Formation energy, density of states near the Fermi level and mean nearest-neighbour distance of crystals of space group I4/mmm

The formation energy, density of states near the Fermi level and mean nearest-neighbour distance shown here for 13 crystals of space group I4/mmm were not measured but calculated, with r2SCAN as implemented in VASP.

```
crystal    formation energy (eV/atom)  DOS within 0.2 eV of the Fermi level (states/eV per atom)  mean nearest-neighbour distance (Å)
Y2NiO4                         -2.926                                                       0.06                               2.0322
Zr4CrC2N3                      -1.384                                                       0.24                               2.2010
GaCu2                          -0.069                                                       0.24                               2.5365
CdCu2S2                        -0.206                                                       0.27                               2.5075
Cu2AgAu                         0.003                                                       0.28                               2.6861
Zr3Nb2C5                       -0.890                                                       0.28                               2.2771
ZrTa2C3                        -0.841                                                       0.29                               2.2376
Cd3Te2Se                       -0.458                                                       0.31                               2.8916
NaSn2                          -0.080                                                       0.43                               3.1754
Nb2V3C5                        -0.502                                                       0.54                               2.1012
Al2Ni5Pt                       -0.502                                                       0.54                               2.5339
LaN2                           -1.054                                                       0.62                               1.6971
CsS2                           -0.687                                                       1.47                               2.4577
```

Among these crystals, Y2NiO4 had the lowest formation energy (-2.926 eV/atom) and Cu2AgAu the highest (0.003 eV/atom). Crystals with a higher formation energy generally also had a larger mean nearest-neighbour distance.

A comparison of Nb2V3C5 and Zr3Nb2C5 gave a contrary result: Nb2V3C5 had a higher formation energy (-0.502 eV/atom, against -0.890 eV/atom for Zr3Nb2C5), but its mean nearest-neighbour distance was smaller (2.1012 Å, against 2.2771 Å). Separating the 3 crystals that contain copper from the others gave a mean formation energy of -0.091 eV/atom for the former and -0.932 eV/atom for the latter.